**Table of ionisation energy, electron affinity, band gap and mean nearest-neighbour distance for films that contain oxygen**

Calculated with PBE in the unnamed plane-wave code: ionisation energy, electron affinity, band gap and mean nearest-neighbour distance for 10 films that contain oxygen.

```
crystal           crystal structure                    film  ionisation energy (eV)  electron affinity (eV)  band gap (eV)  mean nearest-neighbour distance (Å)
SnO2(100)                  P4_2/nmc                  10.8 Å                   6.660                    6.30           0.36                                2.078
Mg3ZnO4(11-20)                 R-3m                   7.6 Å                   4.652                    3.35           1.30                                2.050
AlInO3(11-20)                   R3m                   8.2 Å                   6.429                    4.98           1.45                                1.905
GaInO3(0001)                    R-3                  19.1 Å                   6.118                    4.58           1.54                                2.009
BaSrO2(11-20)                     –  8 Å, Ba at the surface                   2.941                    1.22           1.72                                2.404
HfSnO4(010)                    Cmmm                  13.8 Å                   7.307                    5.59           1.72                                2.036
Ba2YNbO6(110)                 Fm-3m                   6.0 Å                   4.975                    2.71           2.26                                2.120
BaSr2PbO4(11-20)                  –  8 Å, Pb at the surface                   3.973                    1.35           2.62                                2.326
Y2O3(11-20)                   P-3m1                   9.2 Å                   4.189                    1.56           2.63                                2.208
Sr2ZrTiO6(100)                 I4/m                   5.7 Å                   5.393                    1.83           3.57                                2.023
```

The ionisation energy of HfSnO4(010), 7.307 eV, is the highest in the table. That of BaSrO2(11-20), 2.941 eV, is the lowest. On the whole, ionisation energy follows electron affinity: the larger the electron affinity, the higher the ionisation energy, with exceptions. One exception: the electron affinity of Mg3ZnO4(11-20) is larger than that of Sr2ZrTiO6(100), 3.35 eV against 1.83 eV, yet its ionisation energy, 4.652 eV, is lower than 5.393 eV.